The table below lists the degree of spin polarisation near the Fermi level and net spin moment per atom of 16 crystals of three elements, as calculated with optB86b-vdW in VASP. Before the values were computed, the structures were relaxed with PBEsol.

```
crystal    structure  degree of spin polarisation (%)  net moment per atom (μB)
MnCoSn      P6_3/mmc                               18                      1.13
Fe4Co3Rh      P4/mmm                               64                      2.16
MnCoSi      P6_3/mmc                               22                      0.82
Mn6GePb        P-6m2                               27                      1.20
MnFeNi6       P4/mmm                               29                      1.21
MgMnGe        P4/nmm                               12                      0.62
MnFePt6       P4/mmm                                2                      1.09
VAlO3            R-3                              100                      0.40
Fe3Co2Pd       P-3m1                               76                      2.00
Ru4SiGe        P-6m2                               18                      0.17
NbVO4          P-4m2                               81                      0.33
La2NiO4       I4/mmm                               62                      0.10
Al2Co3Pt3       Fmmm                               69                      0.59
LaCoSi        P4/nmm                               36                      0.10
Sr3Fe2O5        Immm                               70                      0.50
Co2NiRu3       P-3m1                                4                      0.44
```

Averaged over the 5 crystals that contain iron, the net spin moment per atom comes to 1.39 μB, against 0.54 μB for the crystals that do not. No clear relation between the net spin moment per atom and the degree of spin polarisation near the Fermi level can be seen in this table.